Each row holds one of 13 single layers, together with its ionisation energy, mean nearest-neighbour distance and band gap. The values come from PBEsol+D3(BJ) calculations run in VASP 6.6.1.

```
crystal     ionisation energy (eV)  mean nearest-neighbour distance (Å)  band gap (eV)
CaCl2                        8.227                                2.711          5.726
CdCl2                        7.878                                2.622          4.003
SiS2                         6.295                                2.293          1.284
Bi2Se3                       5.894                                2.869          0.924
GaInSe2                      5.362                                2.540          1.389
AlGaIn2Se4                   5.347                                2.538          1.569
GaTe                         5.333                                2.525          1.536
Bi2Te3                       5.308                                3.058          1.050
AlInSe2                      5.305                                2.544          1.559
Tl2O                         4.861                                2.504          0.643
Na2O                         2.492                                2.279          0.972
Cs2O                         2.029                                2.800          0.964
Rb2O                         1.514                                2.705          0.390
```

Of all entries, CaCl2 has the largest band gap (5.726 eV) and Rb2O the smallest (0.390 eV). As a tendency, ionisation energy and band gap rise together. Entries with a higher ionisation energy generally show a larger band gap.

Against this tendency, Bi2Se3 has a higher ionisation energy than AlInSe2 (5.894 eV against 5.305 eV) but a smaller band gap (0.924 eV against 1.559 eV). A mean band gap of 0.742 eV is found for the 4 crystals that contain oxygen, and one of 2.116 eV for all others.